## Table of transverse speed of sound and minimum optical phonon frequency for crystals of three elements

In the table, 16 crystals of three elements are given with their transverse speed of sound and minimum optical phonon frequency, which were obtained from PBEsol calculations in GPAW 26.7.0.

| crystal | structure | transverse speed of sound (km/s) | min. optical phonon at Γ (cm⁻¹) |
|---|---|---|---|
| Ge2TeSe | P4/mmm | 2.8 | −98 |
| Hg2SeS | I-42d | 1.4 | 21 |
| Cd2SeS | R3m | 1.8 | 37 |
| RbMgSb | P4/nmm | 1.9 | 63 |
| TaRuN | P4/nmm | 3.4 | 71 |
| Al4SbAs3 | I-42m | 3.1 | 81 |
| KNaSe | P4/nmm | 2.1 | 85 |
| MgTeO4 | Cmcm | 2.7 | 87 |
| NbWMo2 | Cmmm | 3.1 | 98 |
| Mg4CdO5 | Immm | 4.5 | 107 |
| TiAlNi2 | Heusler | 3.3 | 119 |
| Nb2RuMo | P4/mmm | 3.1 | 124 |
| TiTaGe2 | P4mm | 3.0 | 126 |
| CaClF | P4/nmm | 3.1 | 140 |
| Cr2WSi6 | C222 | 4.8 | 172 |
| Ta2VN3 | P-62m | 4.0 | 195 |

Crystals with a higher minimum optical phonon frequency tend to have a higher transverse speed of sound as well. TiTaGe2 and TaRuN go against this. Although the minimum optical phonon frequency of TiTaGe2 (126 cm⁻¹) is higher than that of TaRuN (71 cm⁻¹), a lower transverse speed of sound is obtained for TiTaGe2: 3.0 km/s against 3.4 km/s. For CaClF and Mg4CdO5, too, the tendency does not hold. The minimum optical phonon frequency of CaClF is higher (140 cm⁻¹ against 107 cm⁻¹), but a transverse speed of sound of 3.1 km/s is calculated for CaClF, which is lower than the 4.5 km/s obtained for Mg4CdO5. For Cr2WSi6, a transverse speed of sound of 4.8 km/s is calculated, which is the highest in the table. The lowest transverse speed of sound is that of Hg2SeS, 1.4 km/s. Among the listed crystals, 4 contain selenium. Their mean transverse speed of sound is 2.0 km/s, against 3.3 km/s for the others. The phonon frequencies are tabulated with imaginary ones written as negative. Any negative value thus shows that this form of the structure is not stable.